Using the unnamed code with r2SCAN, the maximum gap near the Fermi level, distance to the site's neighbours and substitution energy were calculated for 15 germanium-doped crystals, and the results are collected in the table below.

\begin{tabular}{lrrrrr}
\hline
crystal & crystal structure & defect & max. gap near the Fermi level (eV) & mean distance to neighbours (Å) & substitution energy (eV) \\
\hline
Ga2TeS2 & I4\_1md & Ge-doped, cell of 30 atoms & 0.842 & 2.516 & 2.04 \\
BeAg2SnS4 & I-4 & Ge-doped, cell of 32 atoms & 1.528 & 2.246 & 0.15 \\
BeSiN2 & Pna2\_1 & Ge-doped, cell of 32 atoms & 5.754 & 1.837 & 2.65 \\
Ta2O5 & Cmmm & Ge-doped, +0.8\% biaxial strain in the (001) plane, cell of 42 atoms & 2.808 & 1.937 & 7.23 \\
Ag5PS4Cl2 & Amm2 & Ge-doped, cell of 48 atoms & 1.737 & 2.224 & 0.50 \\
AlAgTe2 & I-42d & Ge-doped, cell of 40 atoms & 0.746 & 2.757 & 1.97 \\
ZnS & zinc blende & Ge-doped, cell of 32 atoms & 1.702 & 2.575 & 2.75 \\
MgAlInO4 & R3m & Ge-doped, cell of 28 atoms & 2.780 & 1.905 & 5.72 \\
BaTiO3 & P4mm & Ge-doped, cell of 30 atoms & 1.417 & 2.412 & 9.41 \\
ZnCdAs4 & F222 & Ge-doped, cell of 24 atoms & 0.568 & 2.537 & 1.28 \\
AlGa3O6 & R3 & Ge-doped, cell of 40 atoms & 3.532 & 2.053 & 3.40 \\
CdSnO3 & Pnma & Ge-doped, cell of 40 atoms & 1.581 & 1.943 & 0.59 \\
GaAgTe2 & I-42d & Ge-doped, cell of 32 atoms & 0.265 & 2.748 & 1.54 \\
Al4SbP3 & Cm & Ge-doped, cell of 32 atoms & 0.863 & 2.430 & 2.14 \\
GaCd2AgTe4 & I-42m & Ge-doped, cell of 32 atoms & 0.388 & 2.746 & 1.53 \\
\hline
\end{tabular}

Looking at the distance to the site's neighbours, the two ends of the range are Ge-doped AlAgTe2 with 2.757 Å and Ge-doped BeSiN2 with 1.837 Å. Crystals with a larger distance to the site's neighbours mostly have a smaller maximum gap near the Fermi level, although this is a tendency and not a strict rule. An exception is Ge-doped ZnS: its distance to the site's neighbours is larger than that of Ge-doped BaTiO3 (2.575 Å against 2.412 Å), yet its maximum gap near the Fermi level is larger (1.702 eV against 1.417 eV). Ge-doped Ag5PS4Cl2 and Ge-doped CdSnO3 also go against the tendency. Although Ge-doped Ag5PS4Cl2 has a larger distance to the site's neighbours than Ge-doped CdSnO3, at 2.224 Å versus 1.943 Å, the maximum gap near the Fermi level of Ge-doped Ag5PS4Cl2 is larger, with 1.737 eV against 1.581 eV for Ge-doped CdSnO3. A mean distance to the site's neighbours of 2.692 Å is found for the 4 crystals that contain tellurium, while the other crystals have a mean of 2.191 Å.

All defects considered here are neutral. Their energies refer to atoms exchanged with the pure elements.